Shear modulus and Debye temperature of crystals that contain titanium from calculation

Using the unnamed code with PBEsol, we calculated the shear modulus and Debye temperature of 16 crystals that contain titanium, and the results are collected in the table.

| crystal | structure | shear modulus (GPa) | elastic Debye temperature (K) |
|---|---|---|---|
| KTiTlF6 | P3m1 | 10 | 197.3 |
| TiSiGeSnO8 | P1 | 13 | 254.2 |
| ZrTiSi2O8 | P1 | 15 | 306.5 |
| HfTi2WO8 | Pmm2 | 33 | 344.8 |
| Ti6AlNi | Pm-3 | 38 | 370.7 |
| Ti2CuMo | P4/mmm | 47 | 351.3 |
| Ti2Pd3MoGe3 | Amm2 | 77 | 397.4 |
| MgTiO3 | R3c | 84 | 708.6 |
| TiO2 | Pbca | 85 | 687.3 |
| TiVO4 | Pnc2 | 90 | 691.2 |
| Ti3TaMn4 | C2/m | 90 | 457.1 |
| ZrHfTi2Si4 | Pm | 103 | 532.2 |
| ZrTiN | Pmn2_1 | 105 | 572.3 |
| TiNbSi2Ge2 | F222 | 116 | 571.0 |
| Ti3NbN4 | Pmmm | 199 | 871.1 |
| TiMoN2 | Pnnm | 215 | 834.5 |

Values of shear modulus range from 10 GPa for KTiTlF6 up to 215 GPa for TiMoN2. Crystals with a higher Debye temperature mostly have a higher shear modulus as well, though not without exceptions. For MgTiO3 (Debye temperature 708.6 K, shear modulus 84 GPa) and ZrHfTi2Si4 (Debye temperature 532.2 K, shear modulus 103 GPa), the tendency fails: the higher Debye temperature belongs to MgTiO3, yet its shear modulus is lower.